Table of maximum shift of a host atom and defect formation energy for lithium interstitials

Listed here are 10 lithium interstitials with their maximum shift of a host atom and defect formation energy. The values come from calculations with rev-vdW-DF2, run in VASP.

```
crystal      crystal structure                                                                       defect  max. shift of a host atom (Å)  defect formation energy (eV)
Al2CdSnO6                P-3m1                                            Li interstitial, cell of 31 atoms                          2.233                          −2.6
TiMoTe4                  P-6m2                                            Li interstitial, cell of 25 atoms                          0.100                          −1.0
NbWTe4                   P-6m2                                            Li interstitial, cell of 25 atoms                          0.154                          −1.0
PtSe2                CdI2 type  Li interstitial, +2.4% biaxial strain in the (0001) plane, cell of 28 atoms                          0.084                          −1.0
GeSb2Te2Se2                R3m                                            Li interstitial, cell of 29 atoms                          0.299                          −1.0
Mo2Te3Se                  P3m1                                            Li interstitial, cell of 25 atoms                          0.282                          −0.3
Mo2TeS3                   P3m1                                            Li interstitial, cell of 37 atoms                          1.459                          −0.3
WMoTeSe3                  P3m1                                            Li interstitial, cell of 25 atoms                          0.105                           0.0
WTe2                  P6_3/mmc                                            Li interstitial, cell of 25 atoms                          0.157                           0.1
BN                       P-6m2                                            Li interstitial, cell of 49 atoms                          0.424                           1.9
```

No clear relation between maximum shift of a host atom and defect formation energy appears in this table.

The defects are neutral, and their energies are for atoms exchanged with the pure elements.